Calculated electron affinity, band gap and ionisation energy of films that contain phosphorus

Listed below are 12 films that contain phosphorus with their electron affinity, band gap and ionisation energy. The values were calculated in VASP at the r2SCAN+D3(BJ) level. The calculations used structures previously relaxed with PBE.

```
crystal	crystal structure	film	electron affinity (eV)	band gap (eV)	ionisation energy (eV)
Al4SbAsP2(11-20)	R3m	4.1 Å	3.661	2.2	5.9
In2AsP(100)	Pmn2_1	8.6 Å	4.000	1.3	5.3
Tl2AsP(110)	–	9 Å, P at the surface	4.636	0.5	5.1
Al3AsP2(100)	I-4m2	5.9 Å	5.097	0.6	5.7
In3SbP2(100)	I-4m2	6.6 Å	4.457	0.4	4.9
Al2Ga3P5(11-20)	R3m	5.8 Å	5.011	0.8	5.8
AlIn2AsP2(11-20)	P3m1	8.3 Å	3.869	1.7	5.6
Al3As2P(11-20)	P3m1	8.0 Å	4.223	1.5	5.8
Al2AsP(11-20)	P3m1	7.9 Å	3.813	2.1	5.9
Ga3SbAsP(010)	Cm	4.1 Å	3.737	1.7	5.4
In2PN(11-20)	P3m1	7.8 Å	4.606	0.8	5.4
AlInSbP(11-20)	P3m1	6.4 Å	4.613	0.5	5.1
```

In most cases, a larger electron affinity went with a smaller band gap. Al2Ga3P5(11-20) and In3SbP2(100) went against this. With an electron affinity of 5.011 eV, Al2Ga3P5(11-20) exceeded In3SbP2(100), at 4.457 eV, yet the band gap of Al2Ga3P5(11-20) was 0.8 eV and thus larger than the 0.4 eV of In3SbP2(100). A mean band gap of 1.4 eV was found for the 8 crystals that contain arsenic, compared with 0.6 eV for the remaining ones. The calculated band gap was largest for Al4SbAsP2(11-20) (2.2 eV) and smallest for In3SbP2(100) (0.4 eV).